Below are 17 germanium vacancies with their maximum shift of a host atom and outward shift of the neighbours, each calculated with PBEsol using the unnamed code.

```
crystal     crystal structure                                                                             defect  max. shift of a host atom (Å)  mean outward shift of neighbours (Å)
Si11Ge3                    Cm                                         Ge vacancy (site 1 of 3), cell of 55 atoms                            0.5                                -0.386
NiPdSiGe               P2_1/m                                                       Ge vacancy, cell of 31 atoms                            0.1                                 0.009
Si2GeN4                    Pm                                         Ge vacancy (site 2 of 2), cell of 41 atoms                            0.2                                 0.007
W5Ge3                P6_3/mcm                                                       Ge vacancy, cell of 31 atoms                            0.3                                -0.115
Si5Ge7Sn2                Imm2                                         Ge vacancy (site 2 of 4), cell of 27 atoms                            1.9                                -0.458
ZrHfGe2O8                 I-4                                         Ge vacancy (site 1 of 2), cell of 23 atoms                            0.2                                 0.178
Ge2SeS                      –                         Ge vacancy (next to 2 S and 1 Se), sheet, cell of 35 atoms                            0.3                                 0.211
TiGeO4                   Cmmm                                                       Ge vacancy, cell of 23 atoms                            0.5                                 0.201
TiWSiGe                  Pmm2                    Ge vacancy (next to 2 Ge, 4 Si, 4 Ti and 2 W), cell of 31 atoms                            0.1                                -0.057
LaTiGe2                  Cmcm                                         Ge vacancy (5-fold site), cell of 31 atoms                            0.2                                -0.095
SiGe3Sn4                   Pm                                         Ge vacancy (site 3 of 3), cell of 31 atoms                            0.6                                -0.479
Mg2HfGeO6                  R3                                                       Ge vacancy, cell of 39 atoms                            0.3                                 0.269
Sr2Ni2SiGe               Pmm2                                                       Ge vacancy, cell of 23 atoms                            0.3                                 0.244
Ge2TeS                     Cm  Ge vacancy (site 2 of 2), −2% biaxial strain in the (100) plane, cell of 35 atoms                            0.4                                 0.058
SiGeO4                 Pmn2_1                                                       Ge vacancy, cell of 47 atoms                            0.1                                 0.048
Ti2Pt2SiGe                R3m                                                       Ge vacancy, cell of 23 atoms                            0.1                                 0.030
ZnCu2GeS4               I-42m                                                       Ge vacancy, cell of 31 atoms                            0.2                                -0.136
```

Knowing the maximum shift of a host atom of a crystal here says little about its outward shift of the neighbours.